**Films with (0001) faces: ionisation energy and minimum direct gap**

Here are 9 films with (0001) faces, each with its ionisation energy and minimum direct gap as calculated with PBE in CP2K.

```
crystal,crystal structure,film,ionisation energy (eV),minimum direct gap (eV)
Na3P(0001),P6_3/mmc,17.7 Å,2.629,0.452
Rh2S3(0001),–,"8 Å, Rh at the surface",5.054,0.463
Si(0001),P6_3/mmc,"9.5 Å, H-capped",4.631,1.428
SnO2(0001),P3_121,8.5 Å,7.610,1.784
MgTiO3(0001),R-3,18.7 Å,4.265,2.501
LiTaO3(0001),R-3,19.3 Å,6.856,4.538
Al2O3(0001),R-3c,13.0 Å,6.591,5.026
CO2(0001),P3_121,6.1 Å,9.289,5.285
LuF3(0001),P-3c1,10.3 Å,8.863,6.841
```

The minimum direct gap is largest for LuF3(0001) (6.841 eV) and smallest for Na3P(0001) (0.452 eV). On the whole, the minimum direct gap and the ionisation energy rise together, though not in every case. MgTiO3(0001) and Rh2S3(0001) go against this. MgTiO3(0001) has the larger minimum direct gap (2.501 eV against 0.463 eV), yet its ionisation energy is lower (4.265 eV against 5.054 eV). Here is a further case. SnO2(0001) has a minimum direct gap of 1.784 eV and an ionisation energy of 7.610 eV. Al2O3(0001) has a larger minimum direct gap of 5.026 eV, yet its ionisation energy is lower, at 6.591 eV.